The table below lists 12 point defects in crystals that contain aluminium with their maximum atomic spin moment and gap between filled and empty levels, all calculated with PBE in CP2K 2026.2. The crystal structures were not relaxed with the same method. That step had already been done with LDA.

| crystal | crystal structure | defect | max. spin moment of an atom (μB) | gap between filled and empty levels (eV) |
|---|---|---|---|---|
| LiAlC2O6 | R-3 | N-doped, cell of 40 atoms | 0.90 | 1.65 |
| ScAlO3 | R3c | Sn-doped, cell of 40 atoms | 0.61 | 0.41 |
| NbAlO4 | Cmmm | As-doped, cell of 24 atoms | 0.80 | 0.29 |
| Al3GaO6 | R3 | Sn-doped, cell of 40 atoms | 0.74 | 0.15 |
| GaAlP2 | P-4m2 | 10% Fe | 3.45 | 0.06 |
| YAl3O6 | R3 | Al vacancy (site 1 of 3), cell of 39 atoms | 0.45 | 0.06 |
| AlGa2InO6 | R3 | Al vacancy, cell of 39 atoms | 0.42 | 0.00 |
| AlN | wurtzite | N vacancy, cell of 35 atoms | 0.27 | 0.00 |
| Sc2AlInO6 | R3 | Ti-doped, cell of 40 atoms | 0.75 | 0.00 |
| Al2O3 | R-3 | Al vacancy (site 2 of 3), cell of 39 atoms | 0.34 | 0.00 |
| La2AlGaO6 | C2/m | Ga vacancy, cell of 39 atoms | 0.31 | 0.00 |
| ScAlGaInO6 | R3 | Zn-doped, cell of 40 atoms | 0.14 | 0.00 |

Among these crystals, GaAlP2 with 10% Fe has the largest maximum atomic spin moment, at 3.45 μB, and Zn-doped ScAlGaInO6 the smallest maximum atomic spin moment, at 0.14 μB. There is a general tendency for the maximum atomic spin moment to be larger in crystals whose gap between filled and empty levels is larger. An exception appears with Sn-doped ScAlO3 and GaAlP2 with 10% Fe. The maximum atomic spin moment of Sn-doped ScAlO3 is smaller (0.61 μB, against 3.45 μB for GaAlP2 with 10% Fe), even though Sn-doped ScAlO3 has the larger gap between filled and empty levels (0.41 eV, against 0.06 eV).